# Calculated minimum direct gaps of crystals that contain beryllium

The minimum direct gaps listed here for 7 crystals that contain beryllium are calculated values (LDA, ABINIT). Structures were relaxed beforehand with PBE. Mean atomic masses come from the chemical formulas, not from the calculations.

```
crystal,structure,minimum direct gap (eV),mean atomic mass (u)
BeO,wurtzite,7.4,12.51
BeS,wurtzite,5.0,20.54
BeSe,wurtzite,3.9,43.99
BeTe,wurtzite,2.7,68.31
LiBeAs,P6_3/mmc,1.8,30.29
LiBeSb,P6_3/mmc,1.5,45.90
LiBeBi,P6_3/mmc,1.3,74.98
```

Of all entries, BeO reaches the largest minimum direct gap, 7.4 eV, while LiBeBi has the smallest minimum direct gap, 1.3 eV. Crystals with a larger minimum direct gap tend to have a lower mean atomic mass. Not every pair fits. Although the minimum direct gap of BeSe is larger than that of LiBeAs (3.9 eV, 1.8 eV), its mean atomic mass, 43.99 u, is higher than the 30.29 u of LiBeAs. The 3 crystals that contain lithium have a mean minimum direct gap of 1.5 eV, the others one of 4.8 eV. In the series LiBeAs 1.8 eV, LiBeSb 1.5 eV, LiBeBi 1.3 eV, where one element moves down its group, the minimum direct gap falls at each step.